Using SIESTA, the Poisson's ratio, elastic constant C44, elastic constant C12 and density of the 13 crystals of space group F-43m collected in this table were computed with LDA.

```
crystal    Poisson's ratio  C44 (GPa)  C12 (GPa)  density (g/cm³)
Mn2FeSb              0.329      124.2      191.7            9.529
TiMnIrGe             0.312      110.6      184.6           11.838
HfMnIrGe             0.358       55.9      159.1           14.648
MgGa4CdO8            0.338       98.0      158.4            5.957
Mg4HfSiO8            0.299       84.1      121.0            5.002
LiYCu4               0.344       42.1       91.6            6.955
LiMgPtSn             0.299       78.7       88.7            8.816
Li2AlPt              0.309       72.4       85.6            7.471
BaSnSO6              0.236       91.1       80.1            5.808
Li2CuGe              0.218       81.6       57.1            5.023
Li2CuSn              0.248       66.4       55.1            5.603
Li2CuSb              0.230       73.4       53.2            5.559
Li2CuPb              0.265       54.9       49.2            7.587
```

Moving to entries with a higher elastic constant C12, one usually finds that the Poisson's ratio is higher as well. Compared with LiYCu4, TiMnIrGe has a higher elastic constant C12 (184.6 GPa vs. 91.6 GPa) and still a lower Poisson's ratio (0.312 vs. 0.344), contrary to the trend. Likewise, Li2CuGe shows the higher elastic constant C12 when compared with Li2CuPb (57.1 GPa and 49.2 GPa, respectively), but its Poisson's ratio is lower (0.218 against 0.265). On average, crystals that contain manganese (3 of them) show a Poisson's ratio of 0.333, and the others one of 0.279. Compared with measurement, LDA usually underestimates volumes slightly and so overestimates densities slightly.